**Volume per atom and net spin moment per atom of crystals that contain manganese**

For 19 crystals that contain manganese, we calculated the volume per atom and net spin moment per atom. The calculations used PBE and were carried out in VASP 6.6.1.

| crystal | volume per atom (Å³) | net moment per atom (μB) |
|---|---|---|
| MnB3C (P2_1/c) | 7.20 | 0.00 |
| KNaMnSb (P2_1/m) | 32.40 | 0.00 |
| ZrMn6Al6 (Immm) | 14.02 | 0.00 |
| Mn6BP (C2) | 10.35 | 0.00 |
| TiMn2P12 (C2/c) | 14.94 | 0.03 |
| Mn2Ni5P7 (Cmc2_1) | 12.18 | 0.04 |
| Mn4Al13Ge4 (F-43m) | 15.68 | 0.06 |
| Y6Mn14Fe9 (Fm-3m) | 14.55 | 0.07 |
| HfMnIr2B2 (P-62m) | 11.97 | 0.34 |
| Mn6Ni8Au8Si7 (Fm-3m) | 14.23 | 0.84 |
| Mn2AlIn3Co2 (Fmmm) | 15.64 | 0.94 |
| MnFe2Ni7Ru2 (Pmmm) | 11.66 | 0.95 |
| LaMnPb2 (I4/mmm) | 27.77 | 0.97 |
| MnPbBi (Fddd) | 24.34 | 1.10 |
| Mn3Co2Pt5 (P2/m) | 14.28 | 1.65 |
| Gd2MnAlO6 (R-3) | 11.14 | 1.80 |
| Mn3Fe4Pt (P4/mmm) | 12.07 | 1.86 |
| Mn2FeO3 (P2/m) | 10.54 | 2.21 |
| GdMnPb (P6_3/mmc) | 23.94 | 3.54 |

There is no clear link between the net spin moment per atom and the volume per atom in these crystals. At the top of the volume per atom scale sits KNaMnSb, with 32.40 Å³. At the bottom sits MnB3C, with 7.20 Å³. Among the crystals, 3 contain lead. Their mean volume per atom is 25.35 Å³, compared with 13.93 Å³ for the others.

PBE tends to overestimate volumes a little. That makes its densities slightly lower than measured ones. These results say nothing about whether each crystal can be made. Some of them are purely theoretical.